**Calculated volume per atom, density and formation energy for crystals of three elements**

Listed below are the volume per atom, density and formation energy of 7 crystals of three elements, as calculated with LDA in GPAW. Unlike the other columns, the mean atomic mass is simply worked out from the formula.

```
crystal,structure,volume per atom (Å³),mean atomic mass (u),density (g/cm³),formation energy (eV/atom)
TlBiTe2,R-3m,32.28,167.1,8.6,-0.251
TiTeSe,P-6m2,22.48,84.8,6.3,-0.800
ZnHg2S3,P3m1,22.48,93.8,6.9,-0.457
Nb6GaGe,Pm-3,16.28,87.5,8.9,-0.278
SiGe2C3,P3m1,11.46,34.9,5.1,0.276
CdCuO2,P4/mmm,10.93,52.0,7.9,-0.894
AlGa3O6,Cm,10.30,33.2,5.4,-2.435
```

The density is highest for Nb6GaGe (8.9 g/cm³) and lowest for SiGe2C3 (5.1 g/cm³). In most cases, the crystal with the higher mean atomic mass also has the higher density. This does not hold for TlBiTe2 and Nb6GaGe. The mean atomic mass of TlBiTe2 is higher (167.1 u against 87.5 u), but its density of 8.6 g/cm³ is lower than the 8.9 g/cm³ of Nb6GaGe. The density of TlBiTe2 is lower than that of Nb6GaGe, despite its heavier atoms. Its atoms take up more room (32.28 Å³ against 16.28 Å³ per atom), and since density is mean atomic mass divided by volume per atom, this is what decides it.